# Calculated formation energy and lattice parameter c of crystals of the NiAs type

Below are the formation energy and lattice parameter c of 6 crystals of the NiAs type. All values were calculated at the optB88-vdW level with CP2K.

```
crystal  formation energy (eV/atom)  c (Å)
MoC                         -0.1191   5.47
AuSi                         0.2049   5.58
AuBi                         0.0014   5.65
PdTe                        -0.2516   5.83
PdGe                        -0.3039   5.87
TaN                         -1.2540   5.89
```

There is a general tendency for the lattice parameter c to be smaller in crystals whose formation energy is higher, with some departures. One departure from the trend: AuSi has a higher formation energy than MoC (0.2049 eV/atom versus -0.1191 eV/atom), while its lattice parameter c is larger (5.58 Å versus 5.47 Å). The largest lattice parameter c in the table belongs to TaN (5.89 Å), and the smallest to MoC (5.47 Å).